For 9 crystals that contain nitrogen, the longitudinal speed of sound, elastic constant C13, minimum optical phonon frequency and formation energy given here come from SevenNet-0 calculations run in SevenNet.

| crystal | structure | longitudinal speed of sound (km/s) | C13 (GPa) | min. optical phonon at Γ (cm⁻¹) | formation energy (eV/atom) |
|---|---|---|---|---|---|
| Al2PN | R3m | 6.92 | 82 | 153 | -0.73 |
| YAlN2 | P3m1 | 6.26 | 98 | 153 | -1.25 |
| Ti2MoN3 | P-3m1 | 7.90 | 250 | 97 | -1.26 |
| Zr2MoN3 | P-3m1 | 6.43 | 247 | 94 | -1.16 |
| ZrHf2TiN4 | R3m | 6.35 | 220 | 81 | -1.76 |
| Ta3Nb2N5 | P-6m2 | 6.67 | 220 | 70 | -1.01 |
| Mg6Cd2CN | P4/mmm | 5.21 | 49 | 65 | -0.10 |
| HfWN2 | P-3m1 | 6.05 | 290 | 64 | -0.87 |
| Ta3W2N5 | P-6m2 | 5.65 | 195 | 49 | -0.66 |

A higher minimum optical phonon frequency generally goes with a higher longitudinal speed of sound across these crystals. YAlN2 and Ta3Nb2N5 go against this tendency: YAlN2 has the higher minimum optical phonon frequency (153 cm⁻¹ against 70 cm⁻¹), yet its longitudinal speed of sound is lower (6.26 km/s against 6.67 km/s).